### Computed band gaps across crystals of space group I4mm

Calculations with PBE in SIESTA 5.4.2 gave the band gaps shown here. The set covers 6 crystals of space group I4mm. Relaxation of the structures preceded these runs and used r2SCAN. Mean atomic mass comes from the formula, not from the calculations.

| crystal | band gap (eV) | mean atomic mass (u) |
|---|---|---|
| SnPb4Te2S3 | 0.16 | 129.89 |
| Rb2SiI5Br | 0.23 | 101.49 |
| Cd4SnTe2S3 | 0.00 | 91.97 |
| Ge4SnTe2S3 | 0.00 | 76.06 |
| TiTaNbC3 | 0.00 | 59.63 |
| LaLuMgO4 | 2.96 | 57.45 |

The band gap and the mean atomic mass show no clear relation in this table.